**Calculated ionisation energy and electron affinity of single layers**

For 8 single layers, the ionisation energy and electron affinity were calculated in VASP 6.6.1 at the PBEsol level and are listed below.

| crystal | ionisation energy (eV) | electron affinity (eV) |
|---|---|---|
| In4Se5S | 6.16 | 5.763 |
| ZrHf2SeS5 | 6.04 | 5.210 |
| In2TeS | 5.27 | 3.659 |
| Ge5SnSe8S4 | 5.73 | 5.618 |
| ZrHfSeS3 | 6.04 | 5.326 |
| MgPbO2 | 4.49 | 2.910 |
| NiSnBr4 | 5.72 | 5.363 |
| P | 4.93 | 4.223 |

- Electron affinity and ionisation energy tend to rise together here, with some exceptions.
- One exception: NiSnBr4 has the larger electron affinity (5.363 eV against 5.210 eV for ZrHf2SeS5), yet its ionisation energy (5.72 eV) is lower than that of ZrHf2SeS5 (6.04 eV).
- Of all entries, In4Se5S has the highest ionisation energy at 6.16 eV, while MgPbO2 has the lowest at 4.49 eV.